Crystals that contain sulfur and their Debye temperature and Young's modulus

Below you will find 13 crystals that contain sulfur. Their Debye temperature and Young's modulus were computed with Stillinger-Weber in LAMMPS 22 Jul 2025.

```
crystal             elastic Debye temperature (K)  Young's modulus (GPa)
Zn3Cd5SeS7 (P3m1)                             330                   97.9
Cd2SeS (P-4m2)                                289                   89.1
Cd2HgS3 (Imm2)                                279                   89.1
Zn8Te4SeS3 (I-4m2)                            294                   88.7
Zn4Cd6TeSe3S6 (P1)                            298                   88.4
Zn6Cd2SeS7 (P3m1)                             326                   87.0
Zn4Cd2Te3S3 (Cm)                              272                   79.5
Cd4Te2SeS (R3m)                               225                   64.2
Hg4SeS3 (P-43m)                               192                   60.8
Hg3SeS2 (P31m)                                189                   59.6
Hg3SeS2 (R3)                                  189                   59.6
Hg2SeS (Cc)                                   183                   57.1
Hg4TeSeS2 (Pm)                                170                   51.4
```

Crystals with a higher Young's modulus tend to have a higher Debye temperature as well, though not in every case. The tendency does not hold for Cd2HgS3 and Zn6Cd2SeS7. The Young's modulus of Cd2HgS3 is 89.1 GPa and that of Zn6Cd2SeS7 is 87.0 GPa, but the Debye temperature of Cd2HgS3 (279 K) is lower than that of Zn6Cd2SeS7 (326 K). The Young's modulus ranges from 51.4 GPa for Hg4TeSeS2 up to 97.9 GPa for Zn3Cd5SeS7. Averaged over the 7 crystals that contain cadmium, the Young's modulus is 85.0 GPa, compared with 62.9 GPa for the rest.

A calculated crystal is not always one that can be made. Some of the crystals here exist only on paper, and calculations like these cannot settle the question.